### Crystals of two elements: volume per atom and density

Calculated volume per atom and density are given for 16 crystals of two elements, using PBEsol+D4 as implemented in VASP 6.6.1. The mean atomic mass is not a calculated result but follows from the formula.

<table>
<tr><th>crystal</th><th>volume per atom (Å³)</th><th>density (g/cm³)</th><th>mean atomic mass (u)</th></tr>
<tr><td>MgS (wurtzite)</td><td>22.16</td><td>2.1</td><td>28.18</td></tr>
<tr><td>MgB2 (P6/mmm)</td><td>9.31</td><td>2.7</td><td>15.31</td></tr>
<tr><td>SiF (CsCl type)</td><td>13.05</td><td>3.0</td><td>23.54</td></tr>
<tr><td>Si3O (P6_322)</td><td>13.20</td><td>3.2</td><td>25.06</td></tr>
<tr><td>TiAl (WC type)</td><td>15.99</td><td>3.9</td><td>37.42</td></tr>
<tr><td>ZrB (P4/mmm)</td><td>16.35</td><td>5.2</td><td>51.02</td></tr>
<tr><td>InAs (zinc blende)</td><td>27.72</td><td>5.7</td><td>94.87</td></tr>
<tr><td>SnSe2 (CdI2 type)</td><td>24.47</td><td>6.3</td><td>92.22</td></tr>
<tr><td>SnSe (rock salt)</td><td>25.67</td><td>6.4</td><td>98.84</td></tr>
<tr><td>InTe (rock salt)</td><td>28.58</td><td>7.0</td><td>121.21</td></tr>
<tr><td>SnTe3 (Fm-3m)</td><td>26.36</td><td>7.9</td><td>125.38</td></tr>
<tr><td>PbF2 (fluorite)</td><td>16.90</td><td>8.0</td><td>81.73</td></tr>
<tr><td>Al2Pt (antifluorite)</td><td>16.82</td><td>8.2</td><td>83.01</td></tr>
<tr><td>HgTe (rock salt)</td><td>26.42</td><td>10.3</td><td>164.09</td></tr>
<tr><td>TiPd3 (Fm-3m)</td><td>14.58</td><td>10.5</td><td>91.78</td></tr>
<tr><td>PdPt (R-3m)</td><td>14.50</td><td>17.3</td><td>150.75</td></tr>
</table>

Where the mean atomic mass is higher, the volume per atom is usually larger too. This does not hold for PdPt and MgS: PdPt has the higher mean atomic mass (150.75 u against 28.18 u), but its volume per atom is smaller (14.50 Å³ against 22.16 Å³).

With 28.58 Å³, the volume per atom of InTe is the largest in the set. At the other end, MgB2 has 9.31 Å³. SnSe2 and TiPd3 have nearly equal mean atomic masses (92.22 u and 91.78 u) but clearly different volumes per atom (24.47 Å³ and 14.58 Å³). Crystals that contain tellurium (3 in total) have a mean volume per atom of 27.12 Å³, against 17.75 Å³ for the others.